**Table of band gaps for a set of crystals that contain oxygen**

The table below lists the band gaps of 12 crystals that contain oxygen, as calculated with PBEsol in FLEUR MaX-R8.1. Before the present calculations, PBE had been used to relax the crystal structures. The column for mean atomic mass requires no calculation, since it is determined by the formula.

| crystal | structure | mean atomic mass (u) | band gap (eV) |
|---|---|---|---|
| Li7AuO4 | R-3m | 26 | 2.53 |
| MnNiO2 | P2/m | 36 | 0.00 |
| Y2MnFeO6 | Fm-3m | 38 | 0.00 |
| Ba2TaBiO6 | Fm-3m | 76 | 2.60 |
| NbO | Pm-3m | 54 | 0.00 |
| AgHgO | P4/mmm | 108 | 0.00 |
| CeO2 | fluorite | 57 | 1.90 |
| NaLaZr2O6 | Fm-3m | 44 | 2.50 |
| Zr2CO | Fd-3m | 53 | 0.00 |
| Ga3InO6 | R3 | 42 | 1.81 |
| Ba2GdSbO6 | Fm-3m | 65 | 3.43 |
| BaSn2PbO6 | Amm2 | 68 | 0.65 |

The data do not show any evident connection between the band gap and the mean atomic mass. For the 3 entries that contain barium, the mean band gap amounts to 2.23 eV, as against 0.97 eV for the remainder. It should be stated that calculations of this kind do not establish whether all of these crystals can be made, and some of them exist only on paper.